Work function and surface energy computed for films with (010) faces

What follows are calculated work function and surface energy for 9 films with (010) faces. I did the calculations in Quantum ESPRESSO 7.5 at the PBEsol level.

```
crystal	crystal structure	film	work function (eV)	surface energy (J/m²)
ScVB2(010)	P2_1/m	9.2 Å	3.62	2.89
TaNbB2(010)	Amm2	6.5 Å	4.24	4.33
Ni2SiGe(010)	Pmc2_1	5.6 Å	4.52	2.21
TaWMo(010)	Fmm2	4.5 Å	4.67	3.08
TiAl2CoNi2(010)	Amm2	6.2 Å	4.71	1.91
NiPtGe2(010)	Pmc2_1	17.9 Å	4.80	1.91
WMo(010)	Cmmm	13.4 Å	4.80	3.35
NiIrSiGe(010)	Pmc2_1	17.8 Å	4.87	2.71
W2Mo3(010)	Fmmm	6.7 Å	4.89	3.42
```

W2Mo3(010) comes out on top in work function at 4.89 eV, while ScVB2(010) sits at the bottom with 3.62 eV. I can't find any clear relation between surface energy and work function in this table.